Notes on surface energy and mean nearest-neighbour distance in films with (010) faces

Below are 9 films with (010) faces with their surface energy and mean nearest-neighbour distance. All values were calculated in MACE 0.3.16 at the MACE-MPA-0 level.

```
crystal         crystal structure   film  surface energy (J/m²)  mean nearest-neighbour distance (Å)
MnMo(010)                    Cmmm  6.4 Å                   2.55                                2.584
PtIrSi2(010)               P2_1/m  3.6 Å                   1.27                                2.383
GeSnO4(010)                P2_1/c  7.0 Å                   0.96                                1.902
Y2Hf2O7(010)                 C2/m  9.4 Å                   1.26                                2.018
MgCd3O4(010)                 Amm2  8.7 Å                   1.59                                2.082
ZrTiNbN3(010)                Imm2  4.4 Å                   1.40                                2.184
TiSiO4(010)                  Cmmm  6.2 Å                   0.57                                1.793
ZrTiPb2O6(010)               Amm2  4.0 Å                   0.84                                2.013
FeCoB(010)                   Pbcm  7.5 Å                   3.24                                2.062
```

Most crystals with a larger mean nearest-neighbour distance have a higher surface energy too, but the trend is not strict. Against the trend, PtIrSi2(010) has a surface energy of 1.27 J/m², lower than the 3.24 J/m² of FeCoB(010), even though its mean nearest-neighbour distance of 2.383 Å is larger than the 2.062 Å of FeCoB(010).